We calculated the minimum direct gaps of 9 crystals that contain hafnium with PBEsol, using GPAW 26.7.0, and collected the results in the table below. Unlike the other columns, the mean atomic mass was derived from the formula rather than calculated.

| crystal | structure | mean atomic mass (u) | minimum direct gap (eV) |
|---|---|---|---|
| Hf3GeO8 | C2/m | 61.34 | 2.37 |
| HfSi3O8 | C2 | 32.56 | 5.22 |
| SrHf2PbO6 | Amm2 | 74.78 | 3.49 |
| HfTiSn2O6 | P4/mmm | 55.98 | 1.11 |
| ZrHfS4 | Pc | 66.33 | 1.22 |
| Zr2HfGeO8 | Amm2 | 46.80 | 2.61 |
| HfS2 | Pa-3 | 80.87 | 0.56 |
| ZrHfSiO6 | P2 | 43.75 | 4.90 |
| HfGeTe4 | Cmc2_1 | 126.92 | 0.23 |

The calculations placed HfSi3O8 at the top of the range in minimum direct gap, with 5.22 eV, and HfGeTe4 at the bottom, with 0.23 eV. Crystals with a larger minimum direct gap mostly showed a lower mean atomic mass.

One deviation concerned SrHf2PbO6 and HfTiSn2O6. Although SrHf2PbO6 had the larger minimum direct gap, with 3.49 eV against 1.11 eV, its mean atomic mass (74.78 u) was higher than that of HfTiSn2O6 (55.98 u). Averaged over the 6 crystals that contain oxygen, the minimum direct gap was 3.28 eV. The remaining crystals averaged 0.67 eV.